### Calculated density and mean nearest-neighbour distance for crystals of four elements

Listed here are 15 crystals of four elements with their density and mean nearest-neighbour distance, as calculated with revPBE+D3(BJ) in CP2K. Unlike the other columns, the mean atomic mass comes from the formula and not from any calculation.

```
crystal	structure	density (g/cm³)	mean atomic mass (u)	mean nearest-neighbour distance (Å)
CsPbI2Br	P4/mmm	4.7	134.76	3.3282
CsPbI2Br	Pmmm	4.9	134.76	3.3169
Rb2SnPbBr6	P4/mmm	4.0	97.63	3.1634
K4ZnAsP	R3m	2.3	46.81	2.8589
GaIn2BiSb2	Cm	6.2	125.31	2.7288
ZnCdHg2Te4	I-42m	6.9	136.17	2.7064
GeSnSe2S2	Cm	5.3	68.90	2.5233
AlInPBr	Pm	4.3	63.17	2.5175
Zn4CdSe4S	Imm2	5.2	72.19	2.4320
AlIn2P2N	Imm2	4.8	55.43	2.2627
Hg2GeSnO5	P3m1	8.6	74.72	2.1802
La2MgBiO6	R-3	7.0	60.71	2.1653
AlGa3As2N2	Fmm2	5.3	51.75	2.0986
AlGaAsN	Pmm2	4.8	46.41	2.0895
CsRbB2C14	Imm2	2.6	22.68	1.6406
```

On the whole, the mean atomic mass is higher where the mean nearest-neighbour distance is larger. The tendency does not hold for K4ZnAsP and Hg2GeSnO5: with 2.8589 Å the mean nearest-neighbour distance of K4ZnAsP is larger than the 2.1802 Å of Hg2GeSnO5, while the mean atomic mass of K4ZnAsP, 46.81 u, is lower than that of Hg2GeSnO5, 74.72 u. I find the largest mean nearest-neighbour distance for CsPbI2Br (P4/mmm) and the smallest for CsRbB2C14, at 3.3282 Å and 1.6406 Å respectively.